This page collects the calculated mean nearest-neighbour distance, maximum zone-centre phonon frequency without LO shift and minimum optical phonon frequency of 9 crystals of three elements, obtained with SevenNet-0 in SevenNet 0.13.0.

| crystal | structure | mean nearest-neighbour distance (Å) | max. phonon at Γ, no LO shift (cm⁻¹) | min. optical phonon at Γ (cm⁻¹) |
|---|---|---|---|---|
| Ca3In2Sb4 | Pnnm | 2.99 | 145.74 | 12 |
| Al4SbAs3 | R3m | 2.49 | 328.46 | 47 |
| NiPdSi2 | P2_1/m | 2.36 | 349.13 | 92 |
| Co2IrSi6 | P-3m1 | 2.31 | 388.92 | 26 |
| Al2TeS2 | I4_1md | 2.34 | 429.78 | 55 |
| ScInO3 | P2/m | 2.10 | 580.25 | -36 |
| GaIn3N4 | P3m1 | 2.10 | 580.69 | 60 |
| Sc6GaN7 | C2/m | 2.21 | 655.57 | 110 |
| Hf3VO8 | P-4m2 | 2.04 | 656.13 | -125 |

Ca3In2Sb4 tops the table in mean nearest-neighbour distance with 2.99 Å, while Hf3VO8 is at the bottom with 2.04 Å. Crystals with a larger mean nearest-neighbour distance mostly have a lower maximum zone-centre phonon frequency without LO shift. One exception is Sc6GaN7 compared with ScInO3: a larger mean nearest-neighbour distance (2.21 Å against 2.10 Å), but a higher maximum zone-centre phonon frequency without LO shift (655.57 cm⁻¹ against 580.25 cm⁻¹). In this table a negative frequency denotes an imaginary mode. Its presence means the structure is unstable as given.